## Crystals that contain hafnium: electron–phonon coupling constant, c-axis phonon-limited resistivity at 300 K, mean nearest-neighbour distance and electron mean free path at 300 K

This table contains calculated values of the electron–phonon coupling constant, c-axis phonon-limited resistivity at 300 K, mean nearest-neighbour distance and electron mean free path at 300 K for 6 crystals that contain hafnium. The calculations were made with PBEsol in the unnamed plane-wave code.

```
crystal            electron–phonon coupling λ  c-axis phonon-limited resistivity at 300 K (μΩ cm)  mean nearest-neighbour distance (Å)  electron mean free path at 300 K (nm)
HfMoC (P3m1)                            0.637                                                 140                               2.1675                                      2
HfMoN2 (P312)                           0.600                                                  65                               2.2040                                      4
HfTa3Al2C2 (P3m1)                       0.286                                                  60                               2.3461                                      9
HfTaN2 (P6_3/mmc)                       1.265                                                  33                               2.2078                                      2
HfNb2C3 (P-3m1)                         0.579                                                  22                               2.2411                                      6
HfTaCN (P3m1)                           0.350                                                  15                               2.2513                                     10
```

The mean nearest-neighbour distance ranges from 2.1675 Å for HfMoC to 2.3461 Å for HfTa3Al2C2. A tendency is seen for the mean nearest-neighbour distance to be larger in crystals whose electron mean free path at 300 K is longer. This does not hold for HfMoN2 and HfTaN2. The electron mean free path at 300 K of HfMoN2 is longer, 4 nm against 2 nm, while its mean nearest-neighbour distance is smaller, 2.2040 Å against 2.2078 Å.